The following table holds the surface energy, minimum direct gap and electron affinity of 15 films that contain carbon. All values come from calculations with PBEsol in Quantum ESPRESSO 7.5.

```
crystal           crystal structure    film  surface energy (J/m²)  minimum direct gap (eV)  electron affinity (eV)
Cs4CuRhC4(11-20)              P-3m1   5.6 Å                    0.2                     0.63                     0.8
BaCSNCl(010)                 P2_1/m  11.4 Å                    0.3                     3.94                     1.7
KLaC2O6(010)                     Cm   5.2 Å                    0.3                     4.20                     2.1
BaCO3(100)                     C2/m  10.1 Å                    0.4                     3.89                     1.4
Na2PdC2(11-20)                P-3m1   8.9 Å                    0.4                     0.61                     3.2
MgCd2C3N6(010)                 C2/m   5.2 Å                    0.5                     2.39                     2.8
CaMgC2N4(010)                  C2/m   6.9 Å                    0.6                     3.37                     1.7
In2CO(11-20)                  P-6m2   3.9 Å                    0.8                     1.05                     4.6
SnC(11-20)                     P3m1   3.5 Å                    0.9                     0.20                     3.9
Al2CO(11-20)                  P-6m2   6.9 Å                    1.3                     2.50                     3.0
NbSiC2(10-10)                P6_3mc   5.5 Å                    1.8                     0.41                     5.0
VGaC2(11-20)                 P6_3mc   6.6 Å                    2.0                     0.57                     4.1
TaSiC2(11-20)                   R3m   6.4 Å                    2.1                     0.40                     4.1
VAlC2(11-20)                 P6_3mc   6.6 Å                    2.2                     0.61                     4.1
NbSi3C4(11-20)                  R3m   6.3 Å                    2.3                     0.25                     4.3
```

The electron affinity and the surface energy tend to move together: where the electron affinity is larger, the surface energy is usually higher too. In2CO(11-20) departs from this tendency. Its electron affinity is larger than that of VGaC2(11-20) (4.6 eV against 4.1 eV), but its surface energy is lower (0.8 J/m² against 2.0 J/m²). Grouping the 3 crystals that contain silicon gives a mean electron affinity of 4.5 eV. Outside this group the mean is 2.8 eV.